### Formation energy, density and mean nearest-neighbour distance of crystals that contain vanadium

This table covers 7 crystals that contain vanadium. For each one it gives the formation energy, density and mean nearest-neighbour distance. We calculated these with PBEsol, using GPAW.

```
crystal	structure	formation energy (eV/atom)	density (g/cm³)	mean nearest-neighbour distance (Å)
V2SnPbO6	Fm-3m	-1.877	7.7	2.081
Ti3VSi8	Amm2	-0.588	4.2	2.476
Li2VSe2	Fmm2	-0.721	3.7	2.510
VWSi2	Pmmm	-0.150	9.0	2.509
V2AlCu	P3m1	0.050	6.0	2.615
V2Zn2O7	C2/m	-2.004	4.3	1.768
HfTi2VSi4	Pmm2	-0.505	6.1	2.561
```

The mean nearest-neighbour distance is largest for V2AlCu, at 2.615 Å. It is smallest for V2Zn2O7, at 1.768 Å. There is a trend in the table. Crystals with a larger mean nearest-neighbour distance tend to have a higher formation energy. Li2VSe2 and Ti3VSi8 go against this trend. The mean nearest-neighbour distance of Li2VSe2 is larger (2.510 Å against 2.476 Å). But its formation energy is lower (-0.721 eV/atom against -0.588 eV/atom).